Results for crystals of four elements: formation energy, volume per atom and density

The values below are formation energy, volume per atom and density of 16 crystals of four elements, computed with PBEsol as implemented in VASP. The mean atomic mass requires no calculation beyond the formula itself.

| crystal | structure | formation energy (eV/atom) | volume per atom (Å³) | mean atomic mass (u) | density (g/cm³) |
|---|---|---|---|---|---|
| HfSi2SnO8 | Immm | −2.609 | 10.03 | 40.11 | 6.64 |
| BaMo2PbO8 | I-4 | −2.257 | 15.50 | 55.37 | 5.93 |
| NbVRu2O8 | Pm | −1.884 | 10.56 | 39.50 | 6.21 |
| La2MnN2Cl2 | I4/mmm | −1.653 | 17.31 | 61.67 | 5.91 |
| Ba2Hg3As2O2 | I4/mmm | −0.992 | 21.52 | 117.59 | 9.07 |
| AlIn2BN4 | I-4 | −0.553 | 11.11 | 40.43 | 6.04 |
| MgZnPI | Pm | −0.485 | 27.32 | 61.89 | 3.76 |
| Ni3PdSi2Ge2 | Pm | −0.483 | 13.19 | 60.49 | 7.61 |
| YGa2InN4 | R3m | −0.426 | 11.45 | 49.90 | 7.24 |
| Al2Ga6As7N | P3m1 | −0.267 | 21.26 | 63.17 | 4.93 |
| Ta2NbWGe8 | Pmmm | −0.245 | 15.64 | 101.64 | 10.79 |
| AgSbSeO | P3m1 | −0.194 | 19.78 | 81.15 | 6.81 |
| AuSbAsBr | R3m | −0.038 | 24.48 | 118.39 | 8.03 |
| TiCuPtMo9 | P4mm | 0.110 | 15.09 | 97.50 | 10.73 |
| AlSb6As3P4 | R3m | 0.123 | 30.13 | 79.01 | 4.35 |
| Hf2Si3Ge3C2 | R3m | 0.210 | 17.26 | 68.31 | 6.57 |

- Where the volume per atom is larger, the mean atomic mass is usually higher too.
- Compare MgZnPI and Ta2NbWGe8: the volume per atom is 27.32 Å³ for MgZnPI and 15.64 Å³ for Ta2NbWGe8, yet the mean atomic mass of MgZnPI, 61.89 u, is lower than that of Ta2NbWGe8, 101.64 u.
- With 15.50 Å³ and 15.64 Å³, the volume per atom of BaMo2PbO8 and Ta2NbWGe8 is almost equal. Their mean atomic mass differs clearly, 55.37 u for BaMo2PbO8 and 101.64 u for Ta2NbWGe8.
- Averaged over the 4 crystals that contain arsenic, the volume per atom is 24.35 Å³, compared with 15.35 Å³ for the rest.